Values of electron affinity and band gap for films that contain sodium

Below are 7 films that contain sodium with their electron affinity and band gap. The values come from calculations with SCAN, run in VASP 6.6.1. The geometries come from an earlier relaxation with PBE.

| crystal | crystal structure | film | electron affinity (eV) | band gap (eV) |
|---|---|---|---|---|
| Na3HF2(100) | C2/m | 10.0 Å | 0.58 | 4.15 |
| RbNaICl(110) | P4mm | 9.7 Å | 1.51 | 4.48 |
| Na2Li4Te3(111) | – | 11 Å, Na at the surface | 0.84 | 2.05 |
| CsNaCl2(11-20) | R-3m | 4.4 Å | 0.92 | 5.30 |
| NaYF4(11-20) | R-3m | 7.9 Å | 1.19 | 6.97 |
| NaBr(110) | rock salt | 6.4 Å | 1.98 | 4.12 |
| NaAlO2(010) | Pna2_1 | 7.1 Å | 2.51 | 3.47 |

The band gap is largest for NaYF4(11-20) (6.97 eV) and smallest for Na2Li4Te3(111) (2.05 eV). The band gap does not follow the electron affinity in any clear way.